## Maximum gap near the Fermi level and maximum atomic spin moment of point defects in crystals that contain potassium

I calculated the maximum gap near the Fermi level and maximum atomic spin moment of 8 point defects in crystals that contain potassium with mBJ, using VASP 6.6.1, and collect the results in the table below. The crystal structures were relaxed beforehand with r2SCAN.

| crystal | crystal structure | defect | max. gap near the Fermi level (eV) | max. spin moment of an atom (μB) |
|---|---|---|---|---|
| KInTe2 | I4/mcm | K-on-In antisite, cell of 32 atoms | 1.48 | 0.19 |
| KVH3 | cubic perovskite | Mo-doped, cell of 40 atoms | 2.05 | 2.63 |
| KLaTi2O6 | P4/mmm | Hf-doped, cell of 40 atoms | 2.58 | 0.12 |
| KCl | rock salt | Cl vacancy, cell of 31 atoms | 4.20 | 0.00 |
| KNa3I4 | Pm-3m | Te-doped, cell of 32 atoms | 4.38 | 0.47 |
| KH | rock salt | K interstitial, cell of 33 atoms | 5.33 | 0.03 |
| KNaMg2F6 | P4/mmm | 16.7% O | 6.78 | 0.90 |
| KMgF3 | cubic perovskite | Mg vacancy, cell of 39 atoms | 10.49 | 0.29 |

Across this set, the maximum gap near the Fermi level does not follow the maximum atomic spin moment in any clear way. In this set, the maximum gap near the Fermi level is largest for the Mg vacancy in KMgF3 and smallest for the K-on-In antisite in KInTe2, at 10.49 eV and 1.48 eV respectively.